**Calculated elastic constant C11 and minimum optical phonon frequency for crystals of four elements**

Here are 9 crystals of four elements, each with its elastic constant C11 and minimum optical phonon frequency as calculated by PET-OMAD-S. The calculations were run in UPET.

<table>
<tr><th>crystal</th><th>structure</th><th>C11 (GPa)</th><th>min. optical phonon at Γ (cm⁻¹)</th></tr>
<tr><td>ZrTaWC3</td><td>P3m1</td><td>495.83</td><td>99.6</td></tr>
<tr><td>TiTaNbC3</td><td>I4mm</td><td>487.26</td><td>146.1</td></tr>
<tr><td>Al5GaPN5</td><td>P3m1</td><td>274.34</td><td>78.1</td></tr>
<tr><td>Li2MoSnO6</td><td>R3</td><td>216.93</td><td>161.0</td></tr>
<tr><td>In2BSb2P</td><td>I-4m2</td><td>95.00</td><td>50.8</td></tr>
<tr><td>AlGaAg2S4</td><td>I-4</td><td>89.54</td><td>34.5</td></tr>
<tr><td>ZnCu2GeTe4</td><td>I-42m</td><td>72.65</td><td>51.0</td></tr>
<tr><td>Sr2TiNbSe6</td><td>P-3m1</td><td>68.64</td><td>-64.1</td></tr>
<tr><td>HfAlTlP2</td><td>P-4m2</td><td>30.64</td><td>50.5</td></tr>
</table>

The highest elastic constant C11 belongs to ZrTaWC3 (495.83 GPa), while HfAlTlP2 has the lowest (30.64 GPa). There is a general tendency in the table for a higher elastic constant C11 to go along with a higher minimum optical phonon frequency. One exception is ZrTaWC3. Its elastic constant C11 of 495.83 GPa is higher than the 216.93 GPa of Li2MoSnO6, but its minimum optical phonon frequency, at 99.6 cm⁻¹, is lower than that of Li2MoSnO6, at 161.0 cm⁻¹. The table gives the phonon frequencies of the structure. Where a frequency appears with a minus sign, it is in fact imaginary, and the structure in this form is unstable.